# Crystals of four elements and their calculated longitudinal speed of sound and minimum direct gap

I used VASP 6.6.1 with PBEsol to calculate the longitudinal speed of sound and minimum direct gap of 11 crystals of four elements, and the table lists the results.

```
crystal      structure  longitudinal speed of sound (km/s)  minimum direct gap (eV)
Hf4Zn3SnO12       Im-3                                6.09                     3.66
MgSc4CdO8        F-43m                                7.51                     3.53
SrSn2PbO6         Pmm2                                5.71                     2.13
K2TaNbO6         Fm-3m                                7.86                     1.77
HfWN2O2             Pc                                6.02                     1.16
GaIn2Cu3O6       P-3m1                                5.54                     0.83
MgCdTeSe          P3m1                                3.60                     0.77
InCdPS             R3m                                4.50                     0.66
Cd5TeSe2S2       I-4m2                                3.68                     0.42
MgZnHg2Te4        Pmm2                                3.12                     0.23
Zn2Hg2SeS3        P3m1                                3.82                     0.18
```

At 7.86 km/s, the longitudinal speed of sound of K2TaNbO6 is the highest in the set. The lowest longitudinal speed of sound belongs to MgZnHg2Te4, with 3.12 km/s. As a tendency, the minimum direct gap and the longitudinal speed of sound rise together: the crystals whose minimum direct gap is larger are mostly those whose longitudinal speed of sound is higher. The tendency does not hold for Hf4Zn3SnO12 and K2TaNbO6. The minimum direct gap is 3.66 eV for Hf4Zn3SnO12 and 1.77 eV for K2TaNbO6, so it is larger for Hf4Zn3SnO12, whereas the longitudinal speed of sound of Hf4Zn3SnO12 (6.09 km/s) is lower than that of K2TaNbO6 (7.86 km/s). MgCdTeSe and Zn2Hg2SeS3 also depart from the tendency. Although the minimum direct gap of MgCdTeSe is larger, at 0.77 eV compared with 0.18 eV for Zn2Hg2SeS3, its longitudinal speed of sound (3.60 km/s) is lower than that of Zn2Hg2SeS3 (3.82 km/s). The mean longitudinal speed of sound is 6.46 km/s for the 6 crystals that contain oxygen and 3.74 km/s for the others. Not all of these crystals are necessarily possible to make, and calculations of this kind do not settle the question. Some exist only on paper.